Progress table: surface energy and work function of films with (0001) faces that contain silver

This report covers 9 films with (0001) faces that contain silver. For each of them I calculated the surface energy and work function with PBEsol in VASP, and the table gives the values.

| crystal | crystal structure | film | surface energy (J/m²) | work function (eV) |
|---|---|---|---|---|
| Li2AgP(0001) | P6_3/mmc | 11.4 Å | 0.493 | 1.94 |
| Mg3Ag(0001) | P6_3/mmc | 12.2 Å | 0.802 | 3.95 |
| LiAg3(0001) | P6_3/mmc | 11.7 Å | 0.919 | 4.18 |
| In3Ag2(0001) | P-3m1 | 17.5 Å | 0.490 | 4.29 |
| CdAg3(0001) | P6_3/mmc | 4.8 Å | 0.860 | 4.52 |
| Ag3Au(0001) | P6_3/mmc | 9.4 Å | 0.971 | 4.61 |
| ZnAg3(0001) | P6_3/mmc | 9.3 Å | 0.982 | 4.72 |
| Ag(0001) | R-3m | 7.0 Å | 1.032 | 4.73 |
| AgAu2(0001) | CdI2 type | 21.1 Å | 0.869 | 5.10 |

On the whole, a higher surface energy is mostly found in the crystals whose work function is larger. I note an exception in In3Ag2(0001) compared with Mg3Ag(0001): its work function is larger (4.29 eV versus 3.95 eV), while its surface energy is lower (0.490 J/m² versus 0.802 J/m²).